# Crystals that contain nitrogen, calculated elastic constant C11 and basal-plane Drude plasma energy

The following elastic constant C11 and basal-plane Drude plasma energy of 7 crystals that contain nitrogen come from calculations I ran in the unnamed plane-wave code with r2SCAN.

\begin{tabular}{lrrr}
\hline
crystal & structure & C11 (GPa) & basal-plane Drude plasma energy (eV) \\
\hline
ZrHf2CN2 & P3m1 & 493 & 6.898 \\
Ti2NbC2N & I4mm & 566 & 6.253 \\
VWN2 & P-6m2 & 694 & 5.285 \\
HfTi2C2N & I4mm & 516 & 4.934 \\
Hf2WCN2 & P3m1 & 542 & 4.538 \\
TiWN & I4\_1md & 517 & 3.791 \\
HfNbCN & P3m1 & 550 & 2.648 \\
\hline
\end{tabular}

I find the largest value of elastic constant C11 for VWN2, 694 GPa, and the smallest for ZrHf2CN2, 493 GPa. Sorting by elastic constant C11 does not bring the basal-plane Drude plasma energy into any clear order. Hf2WCN2 and HfNbCN have nearly the same elastic constant C11 (542 GPa and 550 GPa) but clearly different basal-plane Drude plasma energy (4.538 eV and 2.648 eV).